Table of change in volume per atom, distance to the site's neighbours and maximum gap near the Fermi level for point defects in crystals that contain mercury

I ran r2SCAN calculations in the unnamed code for 11 point defects in crystals that contain mercury, and the table gives the change in volume per atom, distance to the site's neighbours and maximum gap near the Fermi level that came out of them.

\begin{tabular}{lrrrrr}
\hline
crystal & crystal structure & defect & change in volume (\%) & mean distance to neighbours (Å) & max. gap near the Fermi level (eV) \\
\hline
CaHgGeSe3 & P-6 & Al-doped, cell of 36 atoms & -1.98 & 2.2883 & 0.8 \\
Cu2HgSiTe4 & I-42m & As-doped, cell of 32 atoms & -1.58 & 2.4125 & 0.3 \\
MgHgTeSe & R3m & P-doped, cell of 28 atoms & -1.26 & 2.4840 & 0.8 \\
GaInHgTe4 & I-4 & Ge-doped, cell of 35 atoms & -0.60 & 2.7295 & 0.7 \\
ZnHg2Se3 & C2 & 25\% Al & 0.04 & 2.4372 & 0.5 \\
Mg2Zn2HgSe5 & I-4m2 & As-doped, cell of 50 atoms & 0.16 & 2.5633 & 1.3 \\
MgHgS2 & Cm & Ag-doped, cell of 32 atoms & 0.17 & 2.5127 & 1.3 \\
MgZn2Hg2Te5 & I-4m2 & Al-doped, cell of 50 atoms & 0.29 & 2.6612 & 0.6 \\
ZnCdHgS3 & Cm & Se-doped, cell of 36 atoms & 0.72 & 2.6242 & 1.1 \\
Cu2HgGeS4 & Pmn2\_1 & Cl-doped, cell of 32 atoms & 1.69 & 2.6095 & 0.2 \\
HgSO4 & Pmn2\_1 & 25\% In & 3.20 & 2.1442 & 2.1 \\
\hline
\end{tabular}

Of all the crystals here, Ge-doped GaInHgTe4 has the largest distance to the site's neighbours (2.7295 Å), while HgSO4 with 25% In has the smallest (2.1442 Å). As far as this table goes, the change in volume per atom does not follow the distance to the site's neighbours in any recognisable way.